## Ionisation energy, electron affinity and minimum direct gap of films that contain silicon

The table below lists the ionisation energy, electron affinity and minimum direct gap of 9 films that contain silicon, as calculated with PBE in SIESTA. The structures used here were obtained beforehand by relaxation with LDA.

| crystal | crystal structure | film | ionisation energy (eV) | electron affinity (eV) | minimum direct gap (eV) |
|---|---|---|---|---|---|
| Si3Ge(11-20) | P3m1 | 3.8 Å, H-capped | 5.557 | 2.548 | 3.3 |
| SiC(110) | zinc blende | 9.2 Å, H-capped | 5.137 | 3.103 | 2.0 |
| SiO2(001) | P4_12_12 | 10.3 Å | 7.932 | 3.946 | 4.0 |
| Si2GeSnC2(11-20) | P3m1 | 3.5 Å | 4.579 | 4.001 | 0.9 |
| Ti2Ni2SiGe(100) | Pmn2_1 | 3.6 Å | 4.233 | 4.059 | 0.2 |
| Si2Ge5C(11-20) | P3m1 | 3.8 Å | 4.638 | 4.164 | 0.5 |
| SiGeSnN4(010) | P2_1/m | 6.2 Å | 5.691 | 4.982 | 0.7 |
| SnSiO4(010) | Cmmm | 9.6 Å | 6.897 | 5.418 | 1.5 |
| SiPbO4(100) | Pmn2_1 | 6.0 Å | 7.377 | 7.016 | 0.4 |

As a rule, the crystals with the larger electron affinity are those with the smaller minimum direct gap. An exception is found in SnSiO4(010) and Ti2Ni2SiGe(100): SnSiO4(010) has the larger electron affinity of the two (5.418 eV against 4.059 eV), yet its minimum direct gap is larger than that of Ti2Ni2SiGe(100) (1.5 eV against 0.2 eV). Taken together, the 3 crystals that contain oxygen give a mean electron affinity of 5.460 eV, the remaining ones a mean of 3.809 eV. For SiO2(001) and Si2GeSnC2(11-20), the electron affinity is almost equal (3.946 eV and 4.001 eV), while the minimum direct gap is clearly not (4.0 eV and 0.9 eV).